# Values of transverse speed of sound, density and volume per atom for a set of crystals of three elements

The table lists transverse speed of sound, density and volume per atom for 10 crystals of three elements. I calculated every value with Stillinger-Weber, running LAMMPS.

```json
[
  {"crystal": "Zn4Te3S (Cm)", "transverse speed of sound (km/s)": 2.31, "density (g/cm³)": 5.38, "volume per atom (Å³)": 26.1},
  {"crystal": "Hg4Se3S (P-4m2)", "transverse speed of sound (km/s)": 1.57, "density (g/cm³)": 8.13, "volume per atom (Å³)": 27.4},
  {"crystal": "ZnHg2Te3 (Cc)", "transverse speed of sound (km/s)": 1.47, "density (g/cm³)": 7.39, "volume per atom (Å³)": 31.8},
  {"crystal": "ZnHgSe2 (P3m1)", "transverse speed of sound (km/s)": 1.80, "density (g/cm³)": 6.96, "volume per atom (Å³)": 25.3},
  {"crystal": "Cd2SeS (Pmn2_1)", "transverse speed of sound (km/s)": 2.60, "density (g/cm³)": 5.32, "volume per atom (Å³)": 26.2},
  {"crystal": "Zn3CdTe4 (P-43m)", "transverse speed of sound (km/s)": 1.94, "density (g/cm³)": 5.73, "volume per atom (Å³)": 29.7},
  {"crystal": "HgCdTe2 (P3m1)", "transverse speed of sound (km/s)": 1.57, "density (g/cm³)": 6.97, "volume per atom (Å³)": 33.8},
  {"crystal": "Zn3SeS2 (Imm2)", "transverse speed of sound (km/s)": 2.69, "density (g/cm³)": 4.47, "volume per atom (Å³)": 21.0},
  {"crystal": "Hg4TeS3 (P-43m)", "transverse speed of sound (km/s)": 1.62, "density (g/cm³)": 7.87, "volume per atom (Å³)": 27.1},
  {"crystal": "CdHg2S3 (Cmc2_1)", "transverse speed of sound (km/s)": 2.09, "density (g/cm³)": 6.74, "volume per atom (Å³)": 25.0}
]
```

Broadly speaking, a crystal with a higher transverse speed of sound has a lower density, but the pattern is not strict. Compare Hg4Se3S with ZnHg2Te3. The transverse speed of sound of Hg4Se3S is higher (1.57 km/s against 1.47 km/s), and still its density of 8.13 g/cm³ is higher than that of ZnHg2Te3, which is 7.39 g/cm³. The 6 crystals that contain mercury have a mean transverse speed of sound of 1.69 km/s, and the others one of 2.38 km/s. The highest transverse speed of sound belongs to Zn3SeS2 (2.69 km/s), while ZnHg2Te3 has the lowest (1.47 km/s).